## A worked example: net spin moment per atom, degree of spin polarisation near the Fermi level and density of states near the Fermi level in crystals that contain nickel

We calculated the net spin moment per atom, degree of spin polarisation near the Fermi level and density of states near the Fermi level of 9 crystals that contain nickel with PBE, running the calculations in VASP. The table gathers the results. Before these calculations, the crystal structures had been relaxed with a different method, PBEsol. Note the difference in origin: the mean atomic mass follows from the formula, not from the calculations.

| crystal | net moment per atom (μB) | mean atomic mass (u) | degree of spin polarisation (%) | DOS within 0.2 eV of the Fermi level (states/eV per atom) |
|---|---|---|---|---|
| Fe5Ni (Cmmm) | 1.946 | 56 | 14 | 1.03 |
| CoNiPt2 (Cm) | 0.807 | 127 | 56 | 1.17 |
| Fe2Ni2Pt (R-3m) | 1.388 | 85 | 58 | 0.83 |
| InCo3NiCu3 (P-6m2) | 0.610 | 68 | 63 | 1.00 |
| Mn3NiN (Pm-3m) | 1.466 | 48 | 1 | 0.99 |
| Mn2NiPt (Cmmm) | 2.137 | 91 | 31 | 0.59 |
| CoNiCu (C2/m) | 0.725 | 60 | 65 | 0.93 |
| Ni5Pd2Pt (P4/mmm) | 0.543 | 88 | 73 | 1.56 |
| CoNi2Cu (P2/m) | 0.674 | 60 | 72 | 1.29 |

There is a tendency here, though not a strict law. A larger net spin moment per atom generally goes with a lower degree of spin polarisation near the Fermi level. The trend breaks for Mn2NiPt and Mn3NiN: Mn2NiPt has a larger net spin moment per atom (2.137 μB, against 1.466 μB for Mn3NiN), but the degree of spin polarisation near the Fermi level of Mn2NiPt is higher, at 31 % against 1 %. For net spin moment per atom, the table runs from 0.543 μB for Ni5Pd2Pt up to 2.137 μB for Mn2NiPt.